# Ionisation energy, electron affinity and mean nearest-neighbour distance of films that contain oxygen

For 10 films that contain oxygen, ionisation energy, electron affinity and mean nearest-neighbour distance were calculated with LDA, using Quantum ESPRESSO 7.5. The results are collected below.

```json
[
  {"crystal": "LaYO3(010)", "crystal structure": "P2_1/m", "film": "7.5 Å", "ionisation energy (eV)": 4.520, "electron affinity (eV)": 1.61, "mean nearest-neighbour distance (Å)": 2.203},
  {"crystal": "Zr2Hf3O10(100)", "crystal structure": "–", "film": "9 Å, Zr at the surface", "ionisation energy (eV)": 5.304, "electron affinity (eV)": 2.31, "mean nearest-neighbour distance (Å)": 2.047},
  {"crystal": "MgZn2O3(100)", "crystal structure": "C2/m", "film": "8.9 Å", "ionisation energy (eV)": 4.991, "electron affinity (eV)": 4.47, "mean nearest-neighbour distance (Å)": 2.012},
  {"crystal": "SrTiO3(100)", "crystal structure": "I4/mcm", "film": "8.2 Å", "ionisation energy (eV)": 6.544, "electron affinity (eV)": 4.02, "mean nearest-neighbour distance (Å)": 1.974},
  {"crystal": "ZrO2(001)", "crystal structure": "P2_1/c", "film": "5.2 Å", "ionisation energy (eV)": 7.451, "electron affinity (eV)": 3.54, "mean nearest-neighbour distance (Å)": 1.973},
  {"crystal": "ZnCdO2(11-20)", "crystal structure": "R3m", "film": "10.0 Å", "ionisation energy (eV)": 5.976, "electron affinity (eV)": 5.32, "mean nearest-neighbour distance (Å)": 1.953},
  {"crystal": "LaTaO4(001)", "crystal structure": "P2_1/c", "film": "3.8 Å", "ionisation energy (eV)": 6.210, "electron affinity (eV)": 1.93, "mean nearest-neighbour distance (Å)": 1.949},
  {"crystal": "ZrTiO4(100)", "crystal structure": "P2_1", "film": "14.5 Å", "ionisation energy (eV)": 7.540, "electron affinity (eV)": 5.09, "mean nearest-neighbour distance (Å)": 1.944},
  {"crystal": "Al2O3(001)", "crystal structure": "C2/m", "film": "16.3 Å", "ionisation energy (eV)": 6.891, "electron affinity (eV)": 3.91, "mean nearest-neighbour distance (Å)": 1.761},
  {"crystal": "KNO3(010)", "crystal structure": "Pnma", "film": "5.3 Å", "ionisation energy (eV)": 6.253, "electron affinity (eV)": 2.88, "mean nearest-neighbour distance (Å)": 1.536}
]
```

ZrTiO4(100) has the highest ionisation energy in the table (7.540 eV), and LaYO3(010) has the lowest ionisation energy (4.520 eV). Ionisation energy and mean nearest-neighbour distance mostly change in opposite directions, with higher ionisation energies going along with smaller mean nearest-neighbour distances.

Compare ZrO2(001) and KNO3(010). With 7.451 eV, the ionisation energy of ZrO2(001) is higher than the 6.253 eV of KNO3(010), yet its mean nearest-neighbour distance, 1.973 Å, is larger than 1.536 Å. The ionisation energy hardly separates LaTaO4(001) (6.210 eV) from KNO3(010) (6.253 eV), while the mean nearest-neighbour distance does, with 1.949 Å against 1.536 Å.